The table lists the density, linear thermal expansion coefficient at 300 K and Poisson's ratio of 13 crystals that contain sodium, calculated with PET-OMAD-S in UPET 0.3.1.

\begin{tabular}{lrrrr}
\hline
crystal & structure & density (g/cm³) & linear thermal expansion at 300 K (×10⁻⁶/K) & Poisson's ratio \\
\hline
Na3Lu2YS6 & C2/m & 4.5 & 5.38 & 0.260 \\
NaNbO3 & R3c & 4.5 & 9.24 & 0.295 \\
Na3As & P6\_3/mmc & 2.4 & 24.27 & 0.244 \\
NaSnP & P6\_3mc & 3.8 & 25.46 & 0.254 \\
Na2O & antifluorite & 2.4 & 26.16 & 0.247 \\
Na7LiS4 & P-43m & 1.9 & 27.51 & 0.280 \\
NaLiSe & P4/nmm & 3.1 & 29.13 & 0.230 \\
KNa7Se4 & P-43m & 2.6 & 30.48 & 0.288 \\
Na7LiSe4 & P-43m & 2.7 & 31.45 & 0.270 \\
Na2Te & antifluorite & 3.0 & 35.31 & 0.286 \\
NaLiN2O6 & R-3 & 2.4 & 39.68 & 0.280 \\
NaBr & rock salt & 3.3 & 40.86 & 0.252 \\
NaI & rock salt & 3.8 & 44.44 & 0.262 \\
\hline
\end{tabular}

The highest Poisson's ratio belongs to NaNbO3, at 0.295, while NaLiSe has the lowest, at 0.230. No clear connection between the linear thermal expansion coefficient at 300 K and the Poisson's ratio can be seen in this table.